**Films that contain bismuth: electron affinity and ionisation energy**

For 8 films that contain bismuth, the electron affinity and ionisation energy were calculated with LDA using SIESTA, and the results are collected in the following table. Structural relaxation was done separately, with PBEsol, before the properties were calculated.

```
crystal	crystal structure	film	electron affinity (eV)	ionisation energy (eV)
BaSrBi(100)	I4/mmm	5.1 Å	0.381	0.399
Y2Ni2BiSb(11-20)	R3m	4.5 Å	2.972	3.448
GaBi(110)	zinc blende	8.9 Å	3.997	4.094
Li2ScBiS4(010)	C2/m	9.4 Å	4.020	5.130
BiS2(001)	C2/m	22.0 Å	4.036	4.975
AgBi2S3Cl(010)	P2_1/m	9.9 Å	4.237	5.320
TlBiCl4(010)	Cmmm	5.1 Å	4.406	6.653
AuBiO3(010)	Ama2	19.8 Å	5.099	5.688
```

A larger electron affinity usually goes together with a higher ionisation energy in this table. A case that does not fit is that of BiS2(001) and Li2ScBiS4(010). The electron affinity is 4.036 eV for BiS2(001) and 4.020 eV for Li2ScBiS4(010), and the ionisation energy is 4.975 eV and 5.130 eV, so the crystal with the larger electron affinity here has the lower ionisation energy. Of all the entries, BaSrBi(100) shows the smallest electron affinity and AuBiO3(010) the largest, with values of 0.381 eV and 5.099 eV respectively.